Calculations with PBE in GPAW gave the minimum direct gap, mean nearest-neighbour distance and ionisation energy of the 8 films with (010) faces that contain selenium listed here.

<table>
<tr><th>crystal</th><th>crystal structure</th><th>film</th><th>minimum direct gap (eV)</th><th>mean nearest-neighbour distance (Å)</th><th>ionisation energy (eV)</th></tr>
<tr><td>Zn4TeSeS2(010)</td><td>Cm</td><td>8.1 Å</td><td>2.0</td><td>2.3649</td><td>5.725</td></tr>
<tr><td>AlAgSeS(010)</td><td>Cc</td><td>8.3 Å</td><td>1.9</td><td>2.3722</td><td>5.728</td></tr>
<tr><td>Ga2Se3(010)</td><td>Cc</td><td>12.0 Å</td><td>1.3</td><td>2.4015</td><td>5.454</td></tr>
<tr><td>CuSbSe2(010)</td><td>Pnma</td><td>4.0 Å</td><td>0.9</td><td>2.4143</td><td>4.797</td></tr>
<tr><td>LiInSe2(010)</td><td>Pna2_1</td><td>12.8 Å</td><td>1.8</td><td>2.5552</td><td>6.036</td></tr>
<tr><td>Sc2GeTe3Se(010)</td><td>Imm2</td><td>5.9 Å</td><td>1.0</td><td>2.7166</td><td>4.731</td></tr>
<tr><td>Cd3Te2Se(010)</td><td>Imm2</td><td>20.6 Å</td><td>0.9</td><td>2.7298</td><td>5.331</td></tr>
<tr><td>Ge2SnTe2Se(010)</td><td>Cm</td><td>8.5 Å</td><td>0.8</td><td>2.7416</td><td>4.721</td></tr>
</table>

Of all entries, the mean nearest-neighbour distance of Ge2SnTe2Se(010) was largest (2.7416 Å), and that of Zn4TeSeS2(010) was smallest (2.3649 Å). As a tendency, the minimum direct gap was smaller for crystals with a larger mean nearest-neighbour distance. One exception was Sc2GeTe3Se(010): its mean nearest-neighbour distance was larger than that of CuSbSe2(010) (2.7166 Å against 2.4143 Å), yet its minimum direct gap was larger (1.0 eV against 0.9 eV).